Entries: 10 crystals that contain gold. Columns: density of states near the Fermi level and mean nearest-neighbour distance, as calculated with r2SCAN in VASP 6.6.1.

| crystal | DOS within 0.2 eV of the Fermi level (states/eV per atom) | mean nearest-neighbour distance (Å) |
|---|---|---|
| InAgAu2 (Amm2) | 0.3 | 2.90 |
| K2Au3 (Immm) | 0.2 | 2.99 |
| YCdAu2 (Heusler) | 0.5 | 3.00 |
| InAu3Pd (P3m1) | 0.3 | 2.70 |
| MgAl2AgAu2 (P-3m1) | 0.2 | 2.70 |
| Ag2AuBi2 (Cmce) | 0.4 | 2.93 |
| LuAlAu (half-Heusler) | 1.1 | 2.80 |
| AgAu2Ge (Amm2) | 0.3 | 2.85 |
| Th2CoAu3 (P-6m2) | 0.9 | 2.86 |
| InAuPd6 (P4/mmm) | 0.9 | 2.81 |

AgAu2Ge (mean nearest-neighbour distance 2.85 Å, density of states near the Fermi level 0.3 states/eV per atom) and Th2CoAu3 (mean nearest-neighbour distance 2.86 Å, density of states near the Fermi level 0.9 states/eV per atom) match in mean nearest-neighbour distance but not in density of states near the Fermi level. In this set, the density of states near the Fermi level does not follow the mean nearest-neighbour distance in any clear way.